### Change in volume per atom and distance to the site's neighbours in a set of point defects in crystals that contain selenium

The following table contains calculated values: the change in volume per atom and distance to the site's neighbours of 16 point defects in crystals that contain selenium, obtained with rev-vdW-DF2 in VASP.

```
crystal      crystal structure                                            defect  change in volume (%)  mean distance to neighbours (Å)
GaSe                     P-6m2                                            25% Ir                  -9.8                            2.470
PdSeS                   Pca2_1                                           12.5% P                  -4.2                            2.350
W2Mo2Te3Se5               P3m1                         P-doped, cell of 36 atoms                  -1.1                            2.432
MoSeS                    P-3m1                         N-doped, cell of 36 atoms                  -1.0                            2.018
W4TeSe3S4                   Pm                                          12.5% Cr                  -1.0                            2.409
Pt2TeSe3                  P3m1                                          12.5% Fe                  -0.7                            2.494
TiMoSe4                  P-6m2                         V-doped, cell of 24 atoms                  -0.6                            2.509
Ga2TeSe                 P6_3mc  25% Sb, +0.8% biaxial strain in the (0001) plane                  -0.6                            2.725
GeSnSe2                 Pmn2_1                                            25% Bi                  -0.3                            2.888
HfTeSe                   P-6m2  25% Sb, −0.5% biaxial strain in the (0001) plane                   0.0                            2.841
Pt3TeSe5                  P31m                        Ag-doped, cell of 27 atoms                   0.4                            2.704
NbWSe4                   P-3m1                        Ta-doped, cell of 36 atoms                   0.6                            2.595
W4TeSe7                   P3m1                         I-doped, cell of 36 atoms                   0.8                            2.813
Sn2SeS3                     Cm                                          8.33% Cl                   1.2                            2.780
TiSeS                    P-3m1                        Cl-doped, cell of 24 atoms                   1.3                            2.543
Ga2SeS                   P-6m2                                          12.5% Br                   1.6                            2.730
```

The largest change in volume per atom is found for Ga2SeS with 12.5% Br and the smallest for GaSe with 25% Ir. As the change in volume per atom increases, the distance to the site's neighbours mostly increases too.

Compare Cl-doped TiSeS with GeSnSe2 with 25% Bi. The change in volume per atom is larger for Cl-doped TiSeS (1.3 %, against -0.3 %), while the distance to the site's neighbours of Cl-doped TiSeS is smaller (2.543 Å, against 2.888 Å). For the 3 crystals that contain gallium, the change in volume per atom averages -2.9 %, against -0.4 % for the other crystals.